## Density, band gap and mean nearest-neighbour distance of crystals of space group R3m

Below are the density, band gap and mean nearest-neighbour distance of 15 crystals of space group R3m. The values come from r2SCAN calculations done in the unnamed code, not from measurement.

```
crystal      density (g/cm³)  band gap (eV)  mean nearest-neighbour distance (Å)
ZrTa2Nb2N5             10.77           0.00                                2.199
In3Au2Pd               10.56           0.00                                2.730
NiCuAgSn                9.54           0.00                                2.576
BaSrNb6O12              6.65           0.00                                2.124
SnTe                    6.23           0.39                                3.069
TaCu3Se3S               5.98           1.82                                2.364
CoNiRu2Si8              5.48           0.00                                2.345
Sn4Se7S                 5.47           0.65                                2.679
CoNiPdRuSi8             5.45           0.00                                2.347
In5Sb2AsP2              5.29           0.00                                2.636
InCdSbS                 5.19           0.00                                2.628
Sr2LiPt                 4.78           0.00                                2.882
Si7Sn3                  3.78           0.34                                2.449
Si7Ge3                  3.30           0.74                                2.371
Al4SiC2                 2.75           0.00                                2.119
```

Sorting by the mean nearest-neighbour distance does not put the band gap in any recognisable order here. With 2.364 Å and 2.347 Å, TaCu3Se3S and CoNiPdRuSi8 are nearly equal in mean nearest-neighbour distance, yet the band gap is 1.82 eV for TaCu3Se3S and 0.00 eV for CoNiPdRuSi8. The largest mean nearest-neighbour distance belongs to SnTe, at 3.069 Å. The smallest belongs to Al4SiC2, at 2.119 Å. These results say nothing about whether every crystal listed can actually be made. Some of them exist only on paper.